Here are the calculated density of states near the Fermi level, maximum atomic spin moment and degree of spin polarisation near the Fermi level of 9 crystals that contain palladium. Method: SCAN, run in VASP 6.6.1.

```
crystal             DOS within 0.2 eV of the Fermi level (states/eV per atom)  max. spin moment of an atom (μB)  degree of spin polarisation (%)
Ni2Pd (CdI2 type)                                                         1.1                               0.9                            72.34
VPd3 (Cu3Au type)                                                         1.2                               1.6                            82.61
CoPdB (Fmmm)                                                              0.3                               1.6                            23.12
Co3Pd (P-6m2)                                                             0.7                               1.9                            61.80
Co2Pd (CdI2 type)                                                         0.8                               2.0                            65.09
Fe2CoNi4Pd (Pmmm)                                                         0.4                               3.2                            34.88
FePd3 (Cu3Au type)                                                        0.6                               3.5                            52.72
Li2MgMnPd4 (R-3m)                                                         0.2                               4.1                             0.71
MnPd (CsCl type)                                                          0.5                               4.1                            46.50
```

Of all crystals here, VPd3 has the highest density of states near the Fermi level (1.2 states/eV per atom) and Li2MgMnPd4 the lowest density of states near the Fermi level (0.2 states/eV per atom). Sorted by degree of spin polarisation near the Fermi level, the crystals are in exactly the same order as sorted by density of states near the Fermi level.